Results for crystals of three elements: minimum direct gaps

The following table holds minimum direct gaps of 11 crystals of three elements, as computed with LDA+SOC in FLEUR. Before these calculations, another method, PBEsol, relaxes the crystal structures. Mean atomic mass needs no calculation. The formula fixes it.

```
crystal                    minimum direct gap (eV)  mean atomic mass (u)
BaIF (P4/nmm)                                3.343                 94.41
BaBrF (P4/nmm)                               4.381                 78.74
CsHgF3 (cubic perovskite)                    2.455                 78.10
Sr3AsN (Pm-3m)                               0.354                 70.36
BaClF (P4/nmm)                               5.048                 63.93
CsCdF3 (cubic perovskite)                    4.128                 60.46
LaYO3 (P-6m2)                                1.990                 55.16
NaAgCl2 (P4/mmm)                             3.094                 50.44
LiAgCl2 (P4/mmm)                             3.421                 46.43
LaScO3 (P-6m2)                               1.856                 46.37
CsCaF3 (cubic perovskite)                    6.852                 46.00
```

The mean atomic mass does not follow the minimum direct gap in any clear way here. For the minimum direct gap, CsCaF3 leads the table with 6.852 eV, and Sr3AsN comes last with 0.354 eV. Down one group of the periodic table the minimum direct gap decreases step by step: BaClF 5.048 eV, BaBrF 4.381 eV, BaIF 3.343 eV.